### Fermi velocity and density of states near the Fermi level of crystals of two elements

The table below holds calculated values of Fermi velocity and density of states near the Fermi level for 10 crystals of two elements. All of them come from LDA runs in FLEUR MaX-R8.1. Before these calculations, PBE+D3(BJ) relaxes the crystal structures.

| crystal | mean Fermi velocity (×10⁵ m/s) | DOS within 0.2 eV of the Fermi level (states/eV per atom) |
|---|---|---|
| ScSe (zinc blende) | 4.0 | 0.7 |
| TaS2 (R3m) | 2.8 | 0.7 |
| Ca2P (R-3m) | 2.7 | 0.7 |
| LaI2 (I4/mmm) | 4.2 | 0.4 |
| PtPb2 (P-3m1) | 9.6 | 0.5 |
| WP2 (I4/mmm) | 6.9 | 0.5 |
| PtBi2 (I4/mmm) | 7.7 | 0.4 |
| CoS (P4/nmm) | 2.4 | 1.1 |
| PdBi2 (I4/mmm) | 9.0 | 0.4 |
| AuSe (wurtzite) | 4.9 | 0.7 |

CoS shows the lowest Fermi velocity, 2.4 ×10⁵ m/s, and PtPb2 the highest, 9.6 ×10⁵ m/s. Crystals with a higher density of states near the Fermi level mostly have a lower Fermi velocity. PtPb2 breaks the pattern relative to LaI2. Its density of states near the Fermi level is higher (0.5 states/eV per atom against 0.4 states/eV per atom), and still its Fermi velocity is higher (9.6 ×10⁵ m/s against 4.2 ×10⁵ m/s).